Computed mean nearest-neighbour distance and maximum atomic spin moment for selected crystals of three elements

In the table, 9 crystals of three elements appear with their mean nearest-neighbour distance and maximum atomic spin moment. Each value was calculated with PBEsol in the unnamed plane-wave code.

```
crystal,mean nearest-neighbour distance (Å),max. spin moment of an atom (μB)
DyPt2Si2 (P4/nmm),2.55,4.698
NaFeBr4 (P4/mmm),2.71,3.477
Nd2CoO4 (Fmmm),2.07,2.931
CdCo3O4 (Pm),1.95,2.329
MgCo3O4 (P3m1),1.93,2.314
ZnCr2O4 (I4_1/amd),1.96,2.288
CoNi6Pd (R-3m),2.37,1.915
TmInCu2 (Heusler),2.83,1.435
Cs3CeF6 (Fm-3m),2.58,0.886
```

Comparing the columns for mean nearest-neighbour distance and maximum atomic spin moment revealed no clear tendency in either direction. At one end of the range stood DyPt2Si2, with a maximum atomic spin moment of 4.698 μB, the largest maximum atomic spin moment in the table. At the other end stood Cs3CeF6, with 0.886 μB.